Crystals of three elements and their calculated transverse speed of sound and formation energy

For 12 crystals of three elements, the transverse speed of sound and formation energy given here were obtained from PBE calculations carried out with CP2K. The column of mean atomic masses is taken from the formulas and does not come from the calculations.

| crystal | structure | transverse speed of sound (km/s) | mean atomic mass (u) | formation energy (eV/atom) |
|---|---|---|---|---|
| ZrSiGe2 | Amm2 | 2.630 | 66.1 | -0.0824 |
| Ge3Se2S | P-3m1 | 2.944 | 68.0 | -0.2274 |
| Al2SbAs | P-4m2 | 2.986 | 62.7 | -0.3113 |
| ZrGeO4 | I-4m2 | 3.231 | 38.0 | -2.3936 |
| Al2CoCu | P4/mmm | 3.285 | 44.1 | -0.4033 |
| Si5Ge6Sn | C2 | 3.498 | 57.9 | 0.0659 |
| RhRu3N | Pm-3m | 3.545 | 84.0 | 0.2855 |
| SrHfO3 | cubic perovskite | 3.713 | 62.8 | -3.4274 |
| Al3InP4 | P-43m | 3.811 | 40.0 | -0.5496 |
| Mg6SiGe2 | Immm | 4.082 | 35.5 | -0.2116 |
| Al4AsP3 | P-4m2 | 4.176 | 34.5 | -0.6169 |
| SiGe5N8 | F-43m | 5.350 | 35.9 | -0.0454 |

The transverse speed of sound and the mean atomic mass tend to move in opposite directions: where the transverse speed of sound is higher, the mean atomic mass is mostly lower. This is not without exceptions. RhRu3N, whose transverse speed of sound of 3.545 km/s is higher than that of Al2SbAs (2.986 km/s), has a mean atomic mass of 84.0 u, which is higher than the 62.7 u of Al2SbAs.

Another case of this kind is found in SrHfO3 and ZrGeO4. At 3.713 km/s, the transverse speed of sound of SrHfO3 is higher than the 3.231 km/s of ZrGeO4, but the mean atomic mass of SrHfO3, 62.8 u, is higher than the 38.0 u of ZrGeO4. At one end of the range stands SiGe5N8, whose transverse speed of sound of 5.350 km/s is the highest in the table, and at the other end ZrSiGe2, with 2.630 km/s.